Table of lattice parameter a and density for crystals of space group Pmmm that contain oxygen

Calculations with PET-MAD-S 1.6 in UPET were carried out for 9 crystals of space group Pmmm that contain oxygen, and the resulting lattice parameter a and density are tabulated below. The mean atomic mass column follows directly from the formula, not from the calculations.

| crystal | a (Å) | density (g/cm³) | mean atomic mass (u) |
|---|---|---|---|
| Mg3ZnO4 | 2.99 | 4.471 | 25 |
| ZrTiO4 | 3.12 | 4.806 | 34 |
| SiGeO4 | 2.77 | 5.323 | 27 |
| BaCaZrHfO6 | 4.13 | 6.353 | 54 |
| W3MoO12 | 3.79 | 6.379 | 52 |
| Ge3SnO8 | 2.96 | 6.401 | 39 |
| GeSnO4 | 3.05 | 6.555 | 43 |
| GeSn3O8 | 3.13 | 6.741 | 46 |
| Zr3HfO8 | 3.59 | 7.371 | 48 |

The largest lattice parameter a in the table is found for BaCaZrHfO6 (4.13 Å), the smallest for SiGeO4 (2.77 Å). A tendency is seen for the mean atomic mass to be higher in crystals whose lattice parameter a is larger.

This does not hold for Mg3ZnO4 and SiGeO4. The lattice parameter a of Mg3ZnO4 is larger, 2.99 Å against 2.77 Å, while its mean atomic mass is lower, 25 u against 27 u. For Mg3ZnO4 and Ge3SnO8, the lattice parameter a is almost the same (2.99 Å, 2.96 Å), whereas the mean atomic mass is clearly different (25 u, 39 u). Averaged over the 4 crystals that contain germanium, the lattice parameter a is 2.98 Å. Over the other crystals it is 3.52 Å.